Substitution energy, distance to the site's neighbours and change in volume per atom across a set of point defects in crystals that contain antimony

Calculated with PET-OMAD-S in UPET, the substitution energy, distance to the site's neighbours and change in volume per atom of 19 point defects in crystals that contain antimony are collected in the table below.

```
crystal       crystal structure                      defect  substitution energy (eV)  mean distance to neighbours (Å)  change in volume (%)
La2Sb                    I4/mmm  As-doped, cell of 30 atoms                      −0.3                             3.24                  −1.3
ScPd6Sb                  P4/mmm  As-doped, cell of 32 atoms                       1.0                             2.78                  −0.8
Ga2SbAs                    P3m1   P-doped, cell of 36 atoms                       0.0                             2.42                  −0.7
GaInSb2                      Cm  Hg-doped, cell of 24 atoms                       0.6                             2.76                  −0.5
NiSb                  NiAs type  Sn-doped, cell of 32 atoms                      −0.1                             2.61                  −0.1
Tl2BiSbTe4                  P-1  Zn-doped, cell of 32 atoms                       0.8                             3.14                  −0.1
ScPtSb             half-Heusler  Hf-doped, cell of 48 atoms                       0.8                             2.69                   0.0
GaIn2Sb3                     Pm  Sn-doped, cell of 24 atoms                       0.7                             2.73                   0.1
Al2GaInSbAs3                 Pm  Te-doped, cell of 32 atoms                      −0.5                             2.73                   0.1
AlGaIn2SbAs3               Pmm2  Sn-doped, cell of 32 atoms                       0.4                             2.67                   0.2
In3Sb2P                    P3m1  Sn-doped, cell of 24 atoms                       0.2                             2.81                   0.3
Ta3Sb                     Pm-3n  Pb-doped, cell of 32 atoms                       1.5                             2.96                   0.5
NiSb2                      Pnnm  Pb-doped, cell of 24 atoms                       0.4                             2.74                   0.7
PtBiSb                       R3  Pb-doped, cell of 24 atoms                       0.6                             2.81                   0.7
GaSb                   wurtzite  Mg-doped, cell of 36 atoms                       0.2                             2.74                   0.9
AlGa3Sb4                  P-43m  Sn-doped, cell of 32 atoms                       0.3                             2.80                   1.3
Al2Ga5Sb7                  Imm2  In-doped, cell of 28 atoms                       0.2                             2.79                   1.4
Al4Ga4Sb5As3                 Cm  Sn-doped, cell of 32 atoms                       0.5                             2.75                   1.5
Al5GaSb6                     Pm  Sn-doped, cell of 24 atoms                       0.4                             2.81                   1.5
```

With a distance to the site's neighbours of 2.73 Å for Sn-doped GaIn2Sb3 and 2.75 Å for Sn-doped Al4Ga4Sb5As3, the two are almost alike in this respect, while their changes in volume per atom of 0.1 % and 1.5 % differ clearly. Between the distance to the site's neighbours and the change in volume per atom, no clear relation can be seen in these results.